A look at band gap, density of states near the Fermi level and mean nearest-neighbour distance in crystals of space group I-4m2 that contain phosphorus

Calculations with PBEsol, run in Quantum ESPRESSO, supplied the band gap, density of states near the Fermi level and mean nearest-neighbour distance of the 9 crystals of space group I-4m2 that contain phosphorus collected in the table below.

| crystal | band gap (eV) | DOS within 0.2 eV of the Fermi level (states/eV per atom) | mean nearest-neighbour distance (Å) |
|---|---|---|---|
| Ga2SbP3 | 0.0 | 0.44 | 2.42 |
| BaNiAgP2 | 0.0 | 0.63 | 2.59 |
| GaIn2Bi2P | 0.0 | 0.09 | 2.67 |
| CaMnCoP2 | 0.0 | 0.43 | 2.36 |
| CaCoNiP2 | 0.0 | 0.72 | 2.38 |
| Ga2InBi2P | 0.0 | 0.15 | 2.62 |
| CaMnFeP2 | 0.0 | 0.85 | 2.36 |
| AlSb2AsP2 | 0.0 | 0.25 | 2.52 |
| GaSb2AsP2 | 0.0 | 0.24 | 2.52 |

In most cases, the crystals with the larger mean nearest-neighbour distance turn out to be the ones with the lower density of states near the Fermi level. BaNiAgP2 and CaMnCoP2 go against the tendency: BaNiAgP2 has the larger mean nearest-neighbour distance of the two (2.59 Å against 2.36 Å), while its density of states near the Fermi level is higher (0.63 states/eV per atom against 0.43 states/eV per atom).